## Crystals that contain tellurium: band gap and mean nearest-neighbour distance

The following table presents calculated values of the band gap and mean nearest-neighbour distance for 10 crystals that contain tellurium. The calculations were performed in SIESTA with PBEsol.

```json
[
  {"crystal": "Cd2TeS (R3m)", "band gap (eV)": 0.00, "mean nearest-neighbour distance (Å)": 2.6259},
  {"crystal": "TaNbVTe6 (Cm)", "band gap (eV)": 0.00, "mean nearest-neighbour distance (Å)": 2.6999},
  {"crystal": "MgMnTe2 (R3m)", "band gap (eV)": 0.64, "mean nearest-neighbour distance (Å)": 2.7299},
  {"crystal": "ScNbSiGeTe8 (Cm)", "band gap (eV)": 0.00, "mean nearest-neighbour distance (Å)": 2.7338},
  {"crystal": "Mg2TeS (P4/mmm)", "band gap (eV)": 0.91, "mean nearest-neighbour distance (Å)": 2.8017},
  {"crystal": "ZnHg2PbTe4 (R3m)", "band gap (eV)": 0.46, "mean nearest-neighbour distance (Å)": 2.8195},
  {"crystal": "GaAuTe2 (I4/mcm)", "band gap (eV)": 0.00, "mean nearest-neighbour distance (Å)": 2.8588},
  {"crystal": "CdHgSn2Te4 (Cm)", "band gap (eV)": 0.43, "mean nearest-neighbour distance (Å)": 2.8723},
  {"crystal": "AsTe (P6_3/mmc)", "band gap (eV)": 0.00, "mean nearest-neighbour distance (Å)": 2.8824},
  {"crystal": "Pb3Te2Se (C2/c)", "band gap (eV)": 0.55, "mean nearest-neighbour distance (Å)": 3.1328}
]
```

CdHgSn2Te4 and AsTe have nearly the same mean nearest-neighbour distance (2.8723 Å and 2.8824 Å), yet their band gap differs clearly (0.43 eV against 0.00 eV). For the crystals considered here, the mean nearest-neighbour distance and the band gap vary largely independently of each other.